This section reports the density of states near the Fermi level, degree of spin polarisation near the Fermi level and net spin moment per atom of 10 crystals that contain oxygen. The values were calculated with VASP, using revPBE. All structures were relaxed beforehand with PBEsol, and these geometries were kept for the present calculations. The column of mean atomic mass is given for reference and follows from the formula alone.

| crystal | mean atomic mass (u) | DOS within 0.2 eV of the Fermi level (states/eV per atom) | degree of spin polarisation (%) | net moment per atom (μB) |
|---|---|---|---|---|
| SrCoNO2 (P4/mmm) | 38.5 | 0.7 | 34.85 | 0.070 |
| CaRuO3 (I4/mcm) | 37.8 | 0.7 | 32.66 | 0.084 |
| ScAl2RuO6 (R3) | 29.6 | 0.6 | 99.81 | 0.100 |
| ScTiAl2O6 (R3) | 24.3 | 0.5 | 99.99 | 0.100 |
| SrCoCO2 (P4/mmm) | 38.1 | 0.6 | 43.48 | 0.127 |
| TiNbO4 (P-4m2) | 34.1 | 0.7 | 91.66 | 0.161 |
| SrCoPO2 (P4/mmm) | 41.9 | 0.8 | 36.95 | 0.218 |
| RuPbO3 (I4/mcm) | 71.3 | 0.6 | 40.39 | 0.270 |
| SrCoAsO2 (P4/mmm) | 50.7 | 1.0 | 47.34 | 0.366 |
| Li2FeCoO4 (P2/m) | 24.1 | 0.3 | 1.08 | 0.601 |

The degrees of spin polarisation near the Fermi level range from 1.08 % for Li2FeCoO4 to 99.99 % for ScTiAl2O6. For the crystals listed here, the mean atomic mass and the degree of spin polarisation near the Fermi level appear to be unrelated. Descending the group for the exchanged element (SrCoNO2 34.85 %, SrCoPO2 36.95 %, SrCoAsO2 47.34 %), each step raises the degree of spin polarisation near the Fermi level.